The table below lists the maximum zone-centre phonon frequency without LO shift, electronic permittivity and mean nearest-neighbour distance of 10 crystals that contain indium, as calculated with r2SCAN in the unnamed code.

| crystal | max. phonon at Γ, no LO shift (cm⁻¹) | electronic relative permittivity | mean nearest-neighbour distance (Å) |
|---|---|---|---|
| InAlN2 (Cm) | 713.8 | 5.563 | 1.9579 |
| GaInO3 (P6_3/mmc) | 674.0 | 4.093 | 1.9875 |
| GaIn3O6 (R3) | 632.3 | 4.399 | 2.0453 |
| ZnIn2SnO6 (R3) | 635.0 | 4.367 | 2.0520 |
| ScInO3 (R3c) | 637.4 | 4.356 | 2.0770 |
| MgHfIn2O6 (P-3m1) | 686.7 | 4.350 | 2.0892 |
| LuYIn2O6 (Imm2) | 655.2 | 4.191 | 2.1274 |
| Be2InCuS4 (I-42m) | 547.1 | 6.115 | 2.2056 |
| LiMg2InS4 (I-42m) | 365.4 | 4.156 | 2.4515 |
| Al5InAs6 (P31m) | 361.8 | 8.674 | 2.4686 |

The maximum zone-centre phonon frequency without LO shift and the mean nearest-neighbour distance tend to move in opposite directions: where the maximum zone-centre phonon frequency without LO shift is higher, the mean nearest-neighbour distance is usually smaller. MgHfIn2O6 and GaIn3O6 form an exception: with maximum zone-centre phonon frequency without LO shift values of 686.7 cm⁻¹ and 632.3 cm⁻¹, the mean nearest-neighbour distance of MgHfIn2O6 (2.0892 Å) is larger than that of GaIn3O6 (2.0453 Å). Comparing LuYIn2O6 with ZnIn2SnO6 yields one more exception: the maximum zone-centre phonon frequency without LO shift is higher for LuYIn2O6 (655.2 cm⁻¹) than for ZnIn2SnO6 (635.0 cm⁻¹), but the mean nearest-neighbour distance of LuYIn2O6 (2.1274 Å) is larger than that of ZnIn2SnO6 (2.0520 Å).